None of the values below were measured. The bulk modulus and transverse speed of sound of these 16 crystals that contain zirconium were calculated with r2SCAN in VASP. A word of caution: calculations like these do not show that each crystal can be made, and some have never existed outside of paper.

<table>
<tr><th>crystal</th><th>structure</th><th>bulk modulus (GPa)</th><th>transverse speed of sound (km/s)</th></tr>
<tr><td>Zr2AlB6</td><td>R-3m</td><td>225</td><td>6.11</td></tr>
<tr><td>ZrV3C4</td><td>Pm-3m</td><td>278</td><td>5.69</td></tr>
<tr><td>ZrN</td><td>rock salt</td><td>265</td><td>4.65</td></tr>
<tr><td>Zr2BC</td><td>P4/mmm</td><td>193</td><td>4.49</td></tr>
<tr><td>ZrGeO4</td><td>Cmmm</td><td>228</td><td>4.47</td></tr>
<tr><td>SrZrO3</td><td>cubic perovskite</td><td>167</td><td>4.31</td></tr>
<tr><td>ZrTaCN</td><td>P4/mmm</td><td>296</td><td>4.21</td></tr>
<tr><td>ZrHfN2</td><td>P4/mmm</td><td>277</td><td>3.95</td></tr>
<tr><td>ZrHfSi4</td><td>P-1</td><td>133</td><td>3.93</td></tr>
<tr><td>BaZr2PbO6</td><td>P4/mmm</td><td>167</td><td>3.58</td></tr>
<tr><td>ZrSeO</td><td>P4/nmm</td><td>151</td><td>3.42</td></tr>
<tr><td>PbZrO3</td><td>cubic perovskite</td><td>172</td><td>3.27</td></tr>
<tr><td>ZrNiSn</td><td>half-Heusler</td><td>132</td><td>3.22</td></tr>
<tr><td>Zr3Pd5</td><td>P4/mmm</td><td>160</td><td>2.29</td></tr>
<tr><td>ZrH2</td><td>I4/mmm</td><td>139</td><td>2.20</td></tr>
<tr><td>ZrCdCu2Se4</td><td>I-42m</td><td>62</td><td>1.59</td></tr>
</table>

As a rule, transverse speed of sound and bulk modulus rise together in this table. Zr2AlB6 and ZrTaCN go against this tendency. Zr2AlB6 has the higher transverse speed of sound (6.11 km/s against 4.21 km/s), yet its bulk modulus is lower than that of ZrTaCN: 225 GPa compared with 296 GPa. The comparison of Zr2BC with ZrHfN2 runs against the trend as well. Although Zr2BC has the higher transverse speed of sound (4.49 km/s versus 3.95 km/s), the bulk modulus of Zr2BC, at 193 GPa, is lower than the 277 GPa found for ZrHfN2. Looking at bulk modulus alone, ZrTaCN leads with 296 GPa, and ZrCdCu2Se4 trails with 62 GPa. Although ZrHfN2 and ZrHfSi4 share nearly the same transverse speed of sound (3.95 km/s and 3.93 km/s), they differ clearly in bulk modulus, with 277 GPa and 133 GPa.